Listed below are the lattice parameter a and density of 15 crystals with the cubic perovskite structure. The numbers come from calculations with SevenNet-0 as the method and SevenNet 0.13.0 as the code.

```
crystal  a (Å)  density (g/cm³)
SrGeO3    3.86              6.0
KPdF3     4.31              4.2
CaGeO3    3.79              4.9
CaSiO3    3.60              4.1
BaLiF3    4.06              5.0
CsCdH3    4.34              5.1
YScO3     4.02              4.6
BaGeO3    3.98              6.8
NdRuO3    3.97              7.8
RbHgF3    4.63              5.7
BaBiO3    4.43              7.5
RbEuCl3   5.64              3.2
RbMgF3    4.13              3.9
RbCdF3    4.51              4.6
CaTiO3    3.89              3.8
```

The density spans from 3.2 g/cm³ for RbEuCl3 to 7.8 g/cm³ for NdRuO3. For this set of crystals, knowing the lattice parameter a says little about the density.